A table of density of states near the Fermi level, longitudinal speed of sound, Poisson's ratio and bulk modulus for crystals that contain titanium

The following table collects density of states near the Fermi level, longitudinal speed of sound, Poisson's ratio and bulk modulus for 9 crystals that contain titanium. These are calculated values, obtained with r2SCAN using the unnamed code.

| crystal | structure | DOS within 0.2 eV of the Fermi level (states/eV per atom) | longitudinal speed of sound (km/s) | Poisson's ratio | bulk modulus (GPa) |
|---|---|---|---|---|---|
| Ti3W5 | R32 | 1.002 | 4.598 | 0.41 | 228.8 |
| Ti2Ni3S2 | R-3m | 0.805 | 6.012 | 0.31 | 136.7 |
| TiTaRuW | F-43m | 0.532 | 5.034 | 0.35 | 243.4 |
| Ti2N | rutile | 0.453 | 8.752 | 0.26 | 216.7 |
| TiNb2GeC4 | P3m1 | 0.430 | 6.947 | 0.35 | 184.4 |
| Ti2VCN2 | I4/mmm | 0.399 | 10.149 | 0.22 | 296.5 |
| ZrTi2TaN4 | P4mm | 0.395 | 7.807 | 0.26 | 287.9 |
| Hf2TiCN2 | P3m1 | 0.290 | 6.747 | 0.21 | 257.2 |
| TiRu | CsCl type | 0.240 | 6.737 | 0.28 | 230.2 |

- Among the crystals in the table, Ti3W5 has the highest density of states near the Fermi level (1.002 states/eV per atom), and TiRu has the lowest density of states near the Fermi level (0.240 states/eV per atom).
- There is a tendency in the table for the density of states near the Fermi level to be higher where the Poisson's ratio is higher.
- The tendency is not without exceptions. Compare TiRu with Ti2VCN2: the Poisson's ratio of TiRu, 0.28, is higher than the 0.22 of Ti2VCN2, and yet the density of states near the Fermi level of TiRu, 0.240 states/eV per atom, is lower than that of Ti2VCN2, 0.399 states/eV per atom.
- If we take the 4 crystals that contain nitrogen, their mean density of states near the Fermi level is 0.384 states/eV per atom. For the remaining crystals it is 0.602 states/eV per atom.

These results do not establish that each crystal can be made. A few of them exist only as entries on paper.